Calculated Poisson's ratio, transverse speed of sound and maximum zone-centre phonon frequency without LO shift for crystals of space group R3m that contain arsenic

Entries: 9 crystals of space group R3m that contain arsenic. Columns: Poisson's ratio, transverse speed of sound and maximum zone-centre phonon frequency without LO shift, as calculated with r2SCAN in VASP 6.6.1.

| crystal | Poisson's ratio | transverse speed of sound (km/s) | max. phonon at Γ, no LO shift (cm⁻¹) |
|---|---|---|---|
| K4CdAsP | 0.291 | 1.86 | 334.97 |
| InCdAsTe | 0.314 | 1.89 | 201.60 |
| In2SbAs | 0.284 | 2.10 | 204.21 |
| In2AsP | 0.285 | 2.48 | 304.58 |
| GaInAs2 | 0.263 | 2.55 | 248.87 |
| Al2SbAs | 0.255 | 3.06 | 364.40 |
| InBAsP | 0.250 | 3.19 | 717.53 |
| GaAlAs2 | 0.244 | 3.20 | 363.85 |
| B2SbAs | 0.155 | 4.33 | 676.16 |

Crystals with a higher transverse speed of sound mostly have a lower Poisson's ratio. InCdAsTe and K4CdAsP run against this: InCdAsTe has the higher transverse speed of sound (1.89 km/s against 1.86 km/s), yet its Poisson's ratio is higher, 0.314 against 0.291.